**Calculated minimum optical phonon frequency, maximum zone-centre phonon frequency without LO shift and elastic constant C12 of crystals of space group R32**

What follows are 12 crystals of space group R32 with their minimum optical phonon frequency, maximum zone-centre phonon frequency without LO shift and elastic constant C12. Every value comes from our own MACE-MPA-0 calculations in MACE.

| crystal | min. optical phonon at Γ (cm⁻¹) | max. phonon at Γ, no LO shift (cm⁻¹) | C12 (GPa) |
|---|---|---|---|
| LuAl2BO6 | -138.21 | 887 | 254.6 |
| LaCo2BO6 | -110.82 | 1005 | 184.7 |
| LiCuOs2O6 | -198.35 | 638 | 183.8 |
| Sc2TiAlO6 | -212.88 | 755 | 179.6 |
| SnSiO3 | -65.08 | 730 | 179.3 |
| LiCuPt2O6 | -212.59 | 593 | 167.6 |
| CuSnO3 | 90.42 | 582 | 157.1 |
| AlInO3 | 148.29 | 655 | 156.4 |
| LaY3B4O12 | -31.13 | 1212 | 155.4 |
| AlInS3 | 79.90 | 337 | 70.6 |
| CrFeO3 | 97.62 | 449 | 64.6 |
| AlInSe3 | 47.34 | 252 | 58.3 |

The elastic constant C12 ranges from 58.3 GPa for AlInSe3 up to 254.6 GPa for LuAl2BO6. Where the minimum optical phonon frequency is higher, the elastic constant C12 is usually lower. An exception to watch for is AlInO3. Its minimum optical phonon frequency of 148.29 cm⁻¹ is above the 47.34 cm⁻¹ of AlInSe3, and still its elastic constant C12 (156.4 GPa) is higher than that of AlInSe3 (58.3 GPa). We see the same kind of break with LuAl2BO6 and Sc2TiAlO6 too. For minimum optical phonon frequency, LuAl2BO6 has -138.21 cm⁻¹ and Sc2TiAlO6 has -212.88 cm⁻¹, so the minimum optical phonon frequency of LuAl2BO6 is higher. For elastic constant C12, however, LuAl2BO6 has 254.6 GPa and Sc2TiAlO6 has 179.6 GPa, which means the elastic constant C12 of LuAl2BO6 is higher. The mean elastic constant C12 is 95.1 GPa among the 3 crystals that contain indium and 169.6 GPa among the rest. Read the minus signs in the frequency column as imaginary frequencies. A structure that shows one is not stable in this form, however reasonable it looks otherwise.